## Volume per atom and density for a set of crystals that contain fluorine

For 12 crystals that contain fluorine, I calculated the volume per atom and density with PBEsol in VASP 6.6.1. The results are in the table below.

| crystal | structure | volume per atom (Å³) | density (g/cm³) |
|---|---|---|---|
| SrClF | P4/nmm | 19.30 | 4.1 |
| TiNF | Pmmn | 15.40 | 2.9 |
| CdF2 | fluorite | 13.08 | 6.4 |
| BaF2 | fluorite | 19.63 | 4.9 |
| LiF | Immm | 8.00 | 2.7 |
| MgF2 | rutile | 10.87 | 3.2 |
| NaCaF3 | cubic perovskite | 16.79 | 2.4 |
| PbF2 | Pnma | 15.72 | 8.6 |
| Cs2BrF | R-3m | 34.98 | 4.3 |
| LaYF6 | P4/mmm | 11.16 | 6.4 |
| RbK2F3 | P-3m1 | 19.79 | 3.1 |
| SnF3 | Fm-3m | 20.51 | 3.6 |

The largest volume per atom belongs to Cs2BrF (34.98 Å³), and the smallest volume per atom to LiF (8.00 Å³). The volume per atom does not follow the density in any clear way here. Density is the mean atomic mass divided by the volume per atom. With the mass in u and the volume in Å³, multiplying by 1.6605 gives the density in g/cm³.